This screening covered 11 point defects in crystals that contain silver. Their defect formation energy and maximum shift of a host atom were computed with SevenNet-l3i5 in SevenNet and are collected in the table.

| crystal | crystal structure | defect | defect formation energy (eV) | max. shift of a host atom (Å) |
|---|---|---|---|---|
| AlAgO2 | R-3m | O vacancy, cell of 27 atoms | 3.970 | 0.308 |
| Li3Ag | Fm-3m | Ag vacancy, cell of 31 atoms | 0.363 | 0.157 |
| InAg6Sn | P4/mmm | In vacancy, cell of 31 atoms | 0.839 | 0.087 |
| Al2CoAg | P4/mmm | Co-on-Ag antisite, cell of 32 atoms | 0.100 | 0.063 |
| In2Ag3BiO6 | C2/m | Bi interstitial, cell of 37 atoms | 1.798 | 1.484 |
| AgO | P4_2/mmc | O vacancy, cell of 31 atoms | 0.518 | 0.161 |
| AlAg | R-3m | Ag interstitial, cell of 33 atoms | 1.960 | 0.652 |
| LaAgO2 | R-3m | Ag-on-La antisite, cell of 28 atoms | 9.611 | 0.488 |
| Na3Sc3Ag6As4P2 | P321 | Ag-on-As antisite (next to 6 Ag and 3 Na), cell of 36 atoms | 0.834 | 0.066 |
| Ag | fcc | H interstitial, cell of 28 atoms | 0.499 | 0.016 |
| InAg3 | P-3m1 | In-on-Ag antisite (next to 12 Ag), cell of 36 atoms | -0.340 | 0.043 |

The Bi interstitial in In2Ag3BiO6 has the largest maximum shift of a host atom in the set, at 1.484 Å, while the smallest maximum shift of a host atom belongs to the H interstitial in Ag, at 0.016 Å. There is a general trend for the maximum shift of a host atom and the defect formation energy to rise together, although it does not hold for every crystal. The Ag vacancy in Li3Ag goes against the trend when set beside the Ag-on-As antisite in Na3Sc3Ag6As4P2. Its maximum shift of a host atom is larger, 0.157 Å against 0.066 Å, while its defect formation energy is lower, 0.363 eV against 0.834 eV.

The defects are neutral, and their energies are for atoms exchanged with the pure elements.